Listed below are the maximum shift of a host atom and maximum atomic spin moment of 16 point defects in crystals that contain oxygen. The numbers come from calculations with PBE as the method and the unnamed code as the code.

```
crystal     crystal structure                                                                  defect  max. shift of a host atom (Å)  max. spin moment of an atom (μB)
LaCuO2                   R-3m  Cu vacancy, −1.5% biaxial strain in the (0001) plane, cell of 27 atoms                           0.17                              0.10
Na2O             antifluorite                                            Na vacancy, cell of 47 atoms                           0.23                              0.12
ZnSiO3                    R-3                                     Zn-on-Si antisite, cell of 40 atoms                           0.24                              0.21
GaInCu2O4               P-6m2                                        O interstitial, cell of 49 atoms                           0.19                              0.44
Ga3InO6                    R3                                            In vacancy, cell of 39 atoms                           0.33                              0.45
Ti4Bi2O11                C2/m                                            Bi vacancy, cell of 33 atoms                           0.63                              0.50
In2CuO4                spinel                                        O interstitial, cell of 29 atoms                           0.37                              0.56
Zr2N2O                 P2_1/m                              Zr vacancy (4-fold site), cell of 39 atoms                           0.33                              0.56
Mg2SiO4                spinel                                            Si vacancy, cell of 55 atoms                           0.34                              0.62
Sn3PbO8                  Cmmm                              Sn vacancy (site 2 of 2), cell of 23 atoms                           0.10                              0.65
HfO2                   Pca2_1                                            Hf vacancy, cell of 23 atoms                           0.82                              0.72
InBO3                    R-3c                                             B vacancy, cell of 39 atoms                           0.04                              0.82
Ba4FeNiO8                  Pc                               O vacancy (site 8 of 8), cell of 27 atoms                           0.67                              2.60
FeAgMo2O8                  P2                               O vacancy (site 1 of 4), cell of 23 atoms                           0.56                              3.35
SrFe2P4O14                P-1                              Fe vacancy (site 2 of 2), cell of 41 atoms                           0.48                              3.73
Mn2NiO3                 P-3m1                                     Mn-on-Ni antisite, cell of 48 atoms                           0.06                              4.01
```

The maximum shift of a host atom and the maximum atomic spin moment show no clear relation in this table. A mean maximum shift of a host atom of 0.57 Å is found for the 3 crystals that contain iron, compared with 0.30 Å for all others.